The maximum shift of a host atom, outward shift of the neighbours and defect formation energy of point defects in crystals that contain indium

Using MACE-MPA-0 in MACE 0.3.16, we obtain the maximum shift of a host atom, outward shift of the neighbours and defect formation energy of 8 point defects in crystals that contain indium. The table below lists the results.

```
crystal      crystal structure                                                                 defect  max. shift of a host atom (Å)  mean outward shift of neighbours (Å)  defect formation energy (eV)
Sc2InN3                   C2/m                             Sc vacancy (site 2 of 3), cell of 23 atoms                          0.139                                  0.13                          6.87
Ga3InO6                     Cm                              O vacancy (site 3 of 6), cell of 29 atoms                          0.292                                 -0.01                          4.61
GaIn3P4                  P-4m2  Ga vacancy, +1.6% biaxial strain in the (001) plane, cell of 31 atoms                          0.143                                 -0.10                          2.82
GaInS2                       –                                    In vacancy, sheet, cell of 35 atoms                          1.662                                 -0.44                          2.47
LiInO                   P4/mmm                                    In-on-Li antisite, cell of 24 atoms                          0.122                                  0.03                          1.44
GaIn3Sb3P                 Pmm2                      Ga-on-Sb antisite (site 2 of 3), cell of 32 atoms                          0.178                                 -0.16                          0.65
ZrHf6InN8                Fm-3m                                    Zr-on-Hf antisite, cell of 32 atoms                          0.048                                  0.05                          0.08
GaIn2B3P3N3               P31m                                    Ga-on-In antisite, cell of 36 atoms                          0.182                                 -0.14                         -0.77
```

The Sc vacancy in Sc2InN3 has the largest outward shift of the neighbours in the table, 0.13 Å, and the In vacancy in GaInS2 has the smallest, -0.44 Å. The table shows a general tendency for the maximum shift of a host atom to decrease as the outward shift of the neighbours increases, although not in every case. An exception is the O vacancy in Ga3InO6: its outward shift of the neighbours of -0.01 Å is larger than that of the Ga-on-Sb antisite in GaIn3Sb3P (-0.16 Å), while its maximum shift of a host atom of 0.292 Å is larger than that of the Ga-on-Sb antisite in GaIn3Sb3P (0.178 Å). Each defect is neutral, and its energy counts the atoms it adds or removes against the pure elements.